Net spin moments per atom for a set of crystals that contain zirconium

For 11 crystals that contain zirconium, the net spin moments per atom were calculated with rSCAN, using VASP 6.6.1, and the results are collected in the following table. Prior to these calculations, all structures were relaxed with PBE. It should be kept in mind that the mean atomic mass is determined by the formula, not by the calculations.

```
crystal      structure  mean atomic mass (u)  net moment per atom (μB)
Zr2MnAl        Heusler                 66.09                     0.981
ZrHfCr3N5         Imm2                 49.57                     0.834
ZrFe3Mo3Sn6       Cmm2                 96.84                     0.636
Zr2TiAl        Heusler                 64.32                     0.614
ZrFe3Mo3Ge6       Cmm2                 75.57                     0.609
ZrHf2Cr2N5      I4/mmm                 62.22                     0.593
Zr3CoPd2Ge3       Amm2                 84.81                     0.135
Ba2ZrVO6        P4/mmm                 51.28                     0.100
ZrHf2VO8          Pmm2                 52.26                     0.083
ZrHfTiVO8         Cmm2                 41.38                     0.083
ZrCu         CsCl type                 77.39                     0.000
```

Within this set of crystals, the mean atomic mass does not appear to depend on the net spin moment per atom in any systematic way. Separating out the 3 crystals that contain vanadium gives a mean net spin moment per atom of 0.089 μB for this group and 0.550 μB for the others. Whether all of these crystals can actually be made is not something calculations of this kind reveal, and several exist only on paper.